Using UPET 0.3.1 at the PET-OMat-S+D3(BJ) level, we calculated the mean nearest-neighbour distance and density of 18 crystals that contain nitrogen. The results are tabulated below. The calculations do not produce the mean atomic mass, which is determined by the formula of each crystal.

| crystal | structure | mean atomic mass (u) | mean nearest-neighbour distance (Å) | density (g/cm³) |
|---|---|---|---|---|
| Hf3N4 | Fd-3m | 84.5 | 2.1035 | 10.7 |
| Ga3As2N | I-4m2 | 62.2 | 2.2493 | 5.6 |
| Ca3SbN | Pm-3m | 51.2 | 2.6015 | 3.8 |
| AlGa2In3N6 | P31m | 49.6 | 1.9731 | 6.1 |
| AlGa5In2N8 | Cm | 44.8 | 1.9583 | 6.0 |
| ZnInSiN3 | Cc | 41.7 | 1.8509 | 5.8 |
| Ga3AlN4 | Cm | 36.5 | 1.9244 | 5.4 |
| AlGa2N3 | I-4m2 | 34.7 | 1.9232 | 5.2 |
| AlGa2N3 | P3m1 | 34.7 | 1.9221 | 5.2 |
| SiGeSn2C2N8 | Pm | 33.9 | 1.6399 | 5.0 |
| Ge2SiN4 | Imma | 32.8 | 1.8964 | 5.8 |
| YSc2Al2GaN6 | C2 | 32.2 | 2.0963 | 5.0 |
| YAl3N4 | P3m1 | 28.2 | 1.9296 | 3.9 |
| K2SrNiN6O12 | Fm-3 | 22.8 | 1.5332 | 2.8 |
| Si3N4 | Fd-3m | 20.0 | 1.8034 | 4.0 |
| AlBN2 | P3m1 | 16.5 | 1.6405 | 3.3 |
| ScB5N6 | P-62m | 15.3 | 1.5089 | 2.7 |
| H4C9N2O | C2/m | 9.8 | 1.2100 | 1.7 |

As a rule, though not in every case, the mean atomic mass is higher where the density is higher. The tendency does not hold for Ge2SiN4 and Ca3SbN. The density is 5.8 g/cm³ for Ge2SiN4 and 3.8 g/cm³ for Ca3SbN, while the mean atomic mass is 32.8 u and 51.2 u respectively, so the mean atomic mass of Ge2SiN4 is lower. Since the atoms of Ca3SbN take up more room (22.2 Å³ per atom against 9.4 Å³ for Ge2SiN4), Ca3SbN ends up less dense than Ge2SiN4, even with heavier atoms. At 10.7 g/cm³, the density of Hf3N4 is the highest in the set. At the other end, H4C9N2O has a density of 1.7 g/cm³.